The layer spacing and electron affinity in the following table are calculated values. They were obtained with PBE+D3(BJ) in VASP 6.6.1 for 10 sheets that contain tungsten.

```
crystal                     form  layer spacing (Å)  electron affinity (eV)
WMoS4                   2 layers              6.075                     4.1
W2SeS3                  2 layers              6.191                     4.1
Cu2WS4                  3 layers              4.919                     4.2
Au2WS4                  2 layers              5.171                     4.2
Cu2WSe2S2               2 layers              5.131                     4.1
WS2        turned 180°, S over S              6.652                     3.8
WMoSe3S                 2 layers              6.382                     4.1
WS3                     3 layers              5.598                     4.8
WO2                     4 layers              5.040                     5.0
WSe2        parallel, Se over Se              7.024                     3.6
```

With 5.0 eV, the electron affinity of WO2 is the largest in this table. The electron affinity of WSe2, 3.6 eV, is the smallest. Crystals with a larger layer spacing tend to have a smaller electron affinity. WS3 and Cu2WSe2S2 go against this tendency. The layer spacing is 5.598 Å for WS3 and 5.131 Å for Cu2WSe2S2, so it is larger for WS3, but the electron affinity of WS3 is larger: 4.8 eV compared with 4.1 eV.